Crystals that contain tellurium, density and volume per atom

Below are density and volume per atom of 16 crystals that contain tellurium, calculated with LDA using CP2K 2026.2. The mean atomic mass is not a computed result, it follows from the formula.

| crystal | density (g/cm³) | mean atomic mass (u) | volume per atom (Å³) |
|---|---|---|---|
| HgTe (zinc blende) | 8.03 | 164.1 | 33.94 |
| Bi2Te3 (R3m) | 7.89 | 160.2 | 33.72 |
| Cd2HgTe3 (P3m1) | 6.64 | 134.7 | 33.66 |
| Pb5Te4Se (R-3m) | 8.71 | 162.5 | 31.00 |
| Zn2CdHgTe4 (P3m1) | 6.51 | 119.3 | 30.44 |
| Ge2Sb2Te5 (R3m) | 6.47 | 114.1 | 29.26 |
| InTe (NiAs type) | 6.92 | 121.2 | 29.07 |
| Zn3CdTe4 (Pm) | 5.90 | 102.4 | 28.81 |
| Ge2Sb2Te5 (P-3m1) | 6.58 | 114.1 | 28.77 |
| TeSe2 (C2) | 6.14 | 95.2 | 25.74 |
| GaBiTeSe2 (P3m1) | 7.32 | 112.8 | 25.59 |
| AsTe (rock salt) | 6.77 | 101.3 | 24.84 |
| Zn2TeSe (Pmn2_1) | 5.72 | 84.3 | 24.49 |
| Sc3AsTe5Se (Cm) | 6.39 | 92.7 | 24.09 |
| Zn5TeSe4 (I-4m2) | 5.59 | 77.0 | 22.88 |
| MoTeSe (Cm) | 7.50 | 100.8 | 22.33 |

A higher mean atomic mass usually goes with a larger volume per atom. One exception is MoTeSe. Its mean atomic mass is higher than that of Zn2TeSe (100.8 u vs 84.3 u), but its volume per atom is smaller (22.33 Å³ vs 24.49 Å³). The largest volume per atom belongs to HgTe (33.94 Å³) and the smallest to MoTeSe (22.33 Å³).